For 14 point defects in crystals that contain nickel, the table gives the density of states near the Fermi level and distance to the site's neighbours as calculated with PBEsol in VASP 6.6.1.

```
crystal      crystal structure                      defect  DOS within 0.4 eV of the Fermi level (states/eV per atom)  mean distance to neighbours (Å)
Co2NiSi6                 P-3m1                    16.7% As                                                       0.21                             2.35
Li2CoNiO4                 Imma  Si-doped, cell of 32 atoms                                                       0.25                             1.81
CoNi2PdSi4                  Pm                      25% Pt                                                       0.28                             2.42
YNiC2                     Amm2  Pd-doped, cell of 32 atoms                                                       0.31                             2.06
NiSi                     P2_13                      25% Ga                                                       0.33                             2.44
Ni3PdSi4                    Pm                    16.7% Zn                                                       0.33                             2.59
Al2CoNi4Si3               Amm2                    12.5% Ag                                                       0.39                             2.68
NiS                        R3m                    6.67% Cu                                                       0.53                             2.39
NiWSi                     Amm2                      25% Au                                                       0.62                             2.44
Cr3NiSb4                 P-3m1                      25% As                                                       0.71                             2.57
ZrZnNi4                  F-43m  Nb-doped, cell of 24 atoms                                                       0.73                             2.77
Ni3Sn                 P6_3/mmc  Pb-doped, cell of 24 atoms                                                       0.76                             2.66
FeNiPdPt                  Pmmm                      25% Al                                                       0.96                             2.62
Ni                         fcc  Cu-doped, cell of 27 atoms                                                       1.49                             2.46
```

The highest density of states near the Fermi level belongs to Cu-doped Ni (1.49 states/eV per atom), the lowest density of states near the Fermi level to Co2NiSi6 with 16.7% As (0.21 states/eV per atom). The distance to the site's neighbours and the density of states near the Fermi level tend to rise together. An exception: Al2CoNi4Si3 with 12.5% Ag, with a larger distance to the site's neighbours than Cu-doped Ni (2.68 Å against 2.46 Å), has a density of states near the Fermi level of 0.39 states/eV per atom, which is lower than the 1.49 states/eV per atom of Cu-doped Ni.